Crystals that contain antimony and their density, formation energy and mean nearest-neighbour distance

In this section we compare 15 crystals that contain antimony. With PET-OMAD-S+D3(BJ) in UPET, we calculate their density, formation energy and mean nearest-neighbour distance, which the table lists. The column for mean atomic mass needs no calculation, since the formula alone determines it.

```
crystal             density (g/cm³)  mean atomic mass (u)  formation energy (eV/atom)  mean nearest-neighbour distance (Å)
Al2BSbAs2 (I-4m2)              4.48                  56.1                       0.100                                2.330
Al4SbAs3 (P-43m)               3.99                  56.8                      -0.255                                2.472
GaB2Sb2As (Imm2)               6.08                  68.3                       0.174                                2.182
AlGa3SbAs3 (Amm2)              5.17                  72.8                      -0.218                                2.450
Al2In2SbAs2P (P1)              4.83                  73.3                      -0.184                                2.461
Al2In2Sb3As (Cmm2)             5.17                  90.5                      -0.048                                2.581
GaInSbAs (P3m1)                5.77                  95.3                      -0.051                                2.526
In3SbAsP (Imm2)                5.60                  95.4                      -0.065                                2.609
AlIn3Sb2As2 (Fmm2)             5.50                  95.6                      -0.073                                2.569
AlIn3Sb3As (R3m)               5.55                 101.5                      -0.030                                2.604
Ga2InSb3 (P3m1)                5.83                 103.3                      -0.024                                2.643
Sb2TeSe2 (R3m)                 6.67                 105.8                      -0.216                                2.879
GaInSb2 (Ima2)                 5.85                 107.0                      -0.012                                2.663
GaIn2Sb3 (Imm2)                5.88                 110.8                      -0.009                                2.675
In4GeSb2Te (I-42m)             5.82                 112.9                      -0.011                                2.673
```

Of all the crystals here, Sb2TeSe2 shows the highest density, at 6.67 g/cm³, while Al4SbAs3 shows the lowest density, at 3.99 g/cm³. Most crystals follow one pattern here: the higher the mean atomic mass, the higher the density. AlIn3Sb3As does not follow this trend. Its mean atomic mass is higher than that of GaB2Sb2As (101.5 u against 68.3 u), but its density is lower (5.55 g/cm³ against 6.08 g/cm³). The larger volume per atom of AlIn3Sb3As accounts for its lower density. It amounts to 30.36 Å³, compared with 18.66 Å³ for GaB2Sb2As. Because density is mean atomic mass over volume per atom, this outweighs the heavier atoms of AlIn3Sb3As. Taking the 7 crystals that contain aluminium as one group, we obtain a mean density of 4.96 g/cm³. The other crystals give 5.94 g/cm³.